For 9 sheets that contain indium, the table gives energy above the bulk and minimum direct gap. The values come from r2SCAN+D4 calculations run in the unnamed plane-wave code.

```
crystal             form  energy above the bulk (J/m²)  minimum direct gap (eV)
InSe        single layer                          0.31                      2.4
In2SeS      single layer                          0.21                      2.2
GaInSe2     single layer                          0.22                      2.1
InS             5 layers                          0.43                      2.0
In6Te2Se3S  single layer                          0.20                      2.0
AlIn3Se4        4 layers                          0.31                      1.9
Ga3InSe4        3 layers                          0.23                      1.6
In2TeSe         2 layers                          0.21                      1.2
GaInS2          4 layers                          0.25                      1.1
```

At the top of the range in energy above the bulk stands InS with 0.43 J/m². At the bottom stands In6Te2Se3S with 0.20 J/m². No clear trend links energy above the bulk to minimum direct gap in this set.